**Calculated band gaps for crystals that contain bismuth**

For 15 crystals that contain bismuth we computed the band gaps with LDA in Quantum ESPRESSO 7.5, and the results are collected in the table. We did not relax the structures with the same method. They had been relaxed with PBEsol before these calculations. The mean atomic mass in the table is not a result of the calculations but follows directly from the formula.

```
crystal              band gap (eV)  mean atomic mass (u)
RbBi2 (cubic Laves)           0.00                 167.8
CaBi2 (Cmcm)                  0.00                 152.7
KBi2 (cubic Laves)            0.00                 152.4
Ba3BiN (P6_3/mmc)             0.62                 127.0
Ba6AgBiN2 (P-6m2)             0.00                 116.9
Li3BiTe3 (R3c)                1.37                  87.5
TiPbBi2O6 (R3)                2.03                  76.9
TaBiO4 (Cmmm)                 1.74                  75.7
KHf2BiO6 (P4/mmm)             2.09                  70.1
Li3BiSe3 (R3c)                1.99                  66.7
KSrHfBiO6 (F-43m)             1.53                  61.0
ScAlBi2O6 (R3)                1.80                  58.6
AlBiO3 (R3c)                  2.79                  56.8
Li3BiS3 (R3c)                 2.43                  46.6
ScAl2BiO6 (R3)                2.89                  40.4
```

The series Li3BiS3 2.43 eV, Li3BiSe3 1.99 eV, Li3BiTe3 1.37 eV replaces one element by the one below it in its group, and the band gap goes down every time. The mean atomic mass and the band gap broadly run against each other here. Where the mean atomic mass is higher, the band gap is mostly smaller. Compare TiPbBi2O6 with KSrHfBiO6. Although TiPbBi2O6 has a higher mean atomic mass (76.9 u versus 61.0 u), its band gap is larger (2.03 eV versus 1.53 eV). The 3 crystals that contain aluminium have a mean band gap of 2.49 eV, the others one of 1.15 eV.

Calculations of this kind do not tell us whether all of these crystals can actually be made. Some of them exist only on paper.